The data cover 10 crystals of space group R-3m. Their density and mean nearest-neighbour distance were computed in SIESTA at the vdW-DF-cx level. No calculation was needed for the mean atomic mass. The formula determines it.

```
crystal	density (g/cm³)	mean atomic mass (u)	mean nearest-neighbour distance (Å)
CrPC	4.89	31.66	2.070
Li2TaCo3O8	6.11	35.69	1.920
Sn2SeS	5.55	87.11	2.945
Ge2TeSe	5.92	87.96	2.883
Sn5Te2S3	5.71	94.49	2.997
Hf3TaN4	14.15	96.56	2.241
Bi2Te2Se	7.59	150.43	3.083
Sr2InCdHg4	10.09	150.60	3.163
K2Pb3Bi	7.12	151.46	3.500
Pb2TeSe	8.19	155.24	3.127
```

- The highest density in the table belongs to Hf3TaN4, at 14.15 g/cm³. The lowest belongs to CrPC, at 4.89 g/cm³.
- A higher mean atomic mass tends to go with a higher density. The rule does not hold for every pair.
- Against the trend, the density of K2Pb3Bi is lower than that of Hf3TaN4, at 7.12 g/cm³ against 14.15 g/cm³. This holds although the mean atomic mass of K2Pb3Bi is higher, at 151.46 u against 96.56 u.
- The lower density of K2Pb3Bi comes from the room its atoms take up. Its volume per atom is 35.308 Å³, against 11.329 Å³ for Hf3TaN4. The heavier atoms of K2Pb3Bi do not offset this. Density is mass over volume, so this is the entire reason.